Here are 16 crystals of space group Cmmm that contain oxygen with their formation energy, mean nearest-neighbour distance, band gap and effective electron mass, all calculated with r2SCAN in VASP.

```
crystal,formation energy (eV/atom),mean nearest-neighbour distance (Å),band gap (eV),electron mass (mₑ)
Sr3ZrHf2O9,-3.68,2.22,4.14,0.5
Ca2Cl2O,-2.71,2.56,4.10,0.9
Sr2Cl2O,-2.75,2.71,3.88,0.6
Sr2Br2O,-2.58,2.80,3.80,0.5
La2LuTaO7,-3.59,2.15,3.49,0.6
HfSnO4,-2.89,2.07,3.03,0.4
Ba2SrHf2TiO9,-3.64,2.17,2.96,1.1
Ba3HfSn2O9,-2.93,2.24,2.88,0.3
Hf3SnO8,-3.28,2.18,2.74,0.7
Sr3ZrTi2O9,-3.52,2.11,2.58,0.7
Sr3ZnO4,-2.49,2.37,2.47,0.3
CaZnO2,-2.30,2.04,2.12,0.4
ZrGe3Sn2O9,-1.58,2.03,1.99,0.7
NbBiO4,-2.18,2.04,1.68,0.6
ZnPt3O6,-0.87,2.02,0.48,1.6
Bi4TeSeO4,-1.02,2.54,0.46,0.2
```

ZnPt3O6 has the highest formation energy in the table, -0.87 eV/atom, and Sr3ZrHf2O9 the lowest, -3.68 eV/atom. The formation energy and the band gap mostly run against each other. A higher formation energy usually comes with a smaller band gap.

Sr2Br2O and Sr3ZrTi2O9 go against this: Sr2Br2O has the higher formation energy (-2.58 eV/atom against -3.52 eV/atom), yet its band gap is larger, 3.80 eV against 2.58 eV. Averaged over the crystals that contain hafnium, 5 in all, the formation energy is -3.28 eV/atom. For the rest it is -2.33 eV/atom.